Minimum direct gap and electron affinity across films that contain titanium

What we had here were 8 films that contain titanium, and for each of them we calculated the minimum direct gap and electron affinity with PBE+U, using SIESTA 5.4.2. The structures we used had already been relaxed with PBEsol, a different method from the one used here.

```
crystal,crystal structure,film,minimum direct gap (eV),electron affinity (eV)
Sr2ZrTiO6(100),I4/m,5.6 Å,3.929,1.142
Sr2HfTiO6(100),I4/m,5.6 Å,3.899,1.096
HfTiO4(110),C2/m,10.9 Å,3.609,3.514
ZrTiO4(100),C2/m,5.1 Å,2.710,2.933
TiO2(110),rutile,13.0 Å,2.420,4.801
Ti5S2O8(001),–,"12 Å, S at the surface",1.239,5.342
TiGeO4(010),Cmmm,9.6 Å,1.125,6.157
Ti5Se2O8(001),–,"12 Å, Se at the surface",0.747,5.264
```

Looking down the electron affinity column, TiGeO4(010) came out on top with 6.157 eV, while Sr2HfTiO6(100) was at the other end with 1.096 eV. On the whole, electron affinity and minimum direct gap pulled in opposite directions here. Where the electron affinity was larger, the minimum direct gap was mostly smaller. One exception was Sr2ZrTiO6(100) against Sr2HfTiO6(100). Sr2ZrTiO6(100) had the larger electron affinity (1.142 eV against 1.096 eV), yet its minimum direct gap was larger, 3.929 eV against 3.899 eV.